Calculated minimum direct gap and volume per atom for crystals of space group P6_3/mmc

The table below lists the minimum direct gap and volume per atom of 8 crystals of space group P6_3/mmc, all calculated with PBEsol in Quantum ESPRESSO 7.5.

```
crystal   minimum direct gap (eV)  volume per atom (Å³)
SiO2                        5.539                 17.01
LaScO3                      3.389                 14.78
CsO                         2.259                 24.24
NaGaO2                      1.394                 12.36
Zn2Ga2O5                    1.143                 10.93
LiS                         1.008                 15.82
LiInC                       0.273                 14.68
K2NaAs                      0.210                 31.79
```

The minimum direct gap does not follow the volume per atom in any recognisable pattern across this set.